Yttrium-doped crystals: substitution energy and maximum gap near the Fermi level

Each row gives the substitution energy and maximum gap near the Fermi level of one of 11 yttrium-doped crystals, as calculated with PBEsol in VASP 6.6.1.

```
crystal     crystal structure                     defect  substitution energy (eV)  max. gap near the Fermi level (eV)
ScAlIn2O6                  R3  Y-doped, cell of 40 atoms                     -0.93                               2.597
LaMg2TaO6                 R-3  Y-doped, cell of 40 atoms                     -0.46                               4.190
LuPO4                I4_1/amd  Y-doped, cell of 36 atoms                     -0.32                               5.946
ScAlO3                   Pnma  Y-doped, cell of 40 atoms                     -0.08                               4.573
Sr2Ca2SiGe             Pmn2_1  Y-doped, cell of 24 atoms                      0.17                               0.340
Ti2AlNi2Sb                R3m  Y-doped, cell of 24 atoms                      0.59                               0.418
SrF2                 fluorite  Y-doped, cell of 24 atoms                      1.91                               6.490
Zr2SiGeO8                 I-4  Y-doped, cell of 24 atoms                      2.06                               4.123
Zr2HfTiO8                 I-4  Y-doped, cell of 48 atoms                      2.18                               3.392
Zr3HfO8                 I-42m  Y-doped, cell of 24 atoms                      2.21                               4.097
Sr2ZrTiO6                I4/m  Y-doped, cell of 40 atoms                      2.96                               2.730
```

The highest substitution energy in the table belongs to Y-doped Sr2ZrTiO6 (2.96 eV), the lowest to Y-doped ScAlIn2O6 (-0.93 eV). Sorting by maximum gap near the Fermi level gives no recognisable order in substitution energy. The 4 crystals that contain zirconium have a mean substitution energy of 2.35 eV, the others one of 0.13 eV. Y-doped LaMg2TaO6 (maximum gap near the Fermi level 4.190 eV) and Y-doped Zr2SiGeO8 (maximum gap near the Fermi level 4.123 eV) are close in maximum gap near the Fermi level but differ clearly in substitution energy, -0.46 eV against 2.06 eV.

Convention: defects are neutral, and the reference for added or removed atoms is the pure elements.